### Comparing crystals that contain zinc by band gap, mean nearest-neighbour distance, density of states near the Fermi level and density

Below are 14 crystals that contain zinc with their band gap, mean nearest-neighbour distance, density of states near the Fermi level and density, as calculated in VASP with r2SCAN.

| crystal | structure | band gap (eV) | mean nearest-neighbour distance (Å) | DOS within 0.2 eV of the Fermi level (states/eV per atom) | density (g/cm³) |
|---|---|---|---|---|---|
| ZnSn3 | P6_3/mmc | 0.00 | 3.178 | 0.451 | 7.201 |
| ZnHgAs | half-Heusler | 0.00 | 2.800 | 0.544 | 8.375 |
| LaZn2 | Imma | 0.00 | 2.794 | 0.802 | 6.765 |
| Zn2TeSe | R-3m | 0.00 | 2.728 | 0.272 | 6.636 |
| ZnHgP | half-Heusler | 0.00 | 2.719 | 0.538 | 7.963 |
| Zn9Cd | Amm2 | 0.00 | 2.708 | 0.223 | 7.778 |
| LiZn3 | P6_3/mmc | 0.00 | 2.662 | 0.231 | 6.117 |
| SrZnAl2As | P3m1 | 0.00 | 2.656 | 0.242 | 4.045 |
| Zn3Pt3Sn2 | Pmm2 | 0.00 | 2.650 | 0.285 | 12.676 |
| Zn2PBr | R-3m | 0.00 | 2.577 | 0.141 | 5.221 |
| ZnNiSb | half-Heusler | 0.00 | 2.548 | 0.361 | 8.017 |
| ZnAl4Ni | I422 | 0.00 | 2.507 | 0.330 | 4.434 |
| ZnGeAs2 | R3m | 0.00 | 2.422 | 0.127 | 5.246 |
| MgZnHg2O4 | Pmmm | 0.00 | 2.308 | 0.124 | 9.189 |

- Of all crystals in the table, ZnSn3 has the largest mean nearest-neighbour distance (3.178 Å) and MgZnHg2O4 the smallest mean nearest-neighbour distance (2.308 Å).
- There is a rough trend that the density of states near the Fermi level is higher where the mean nearest-neighbour distance is larger.
- Zn9Cd and ZnNiSb do not follow this. The mean nearest-neighbour distance of Zn9Cd is larger (2.708 Å versus 2.548 Å), but its density of states near the Fermi level of 0.223 states/eV per atom is lower than the 0.361 states/eV per atom of ZnNiSb.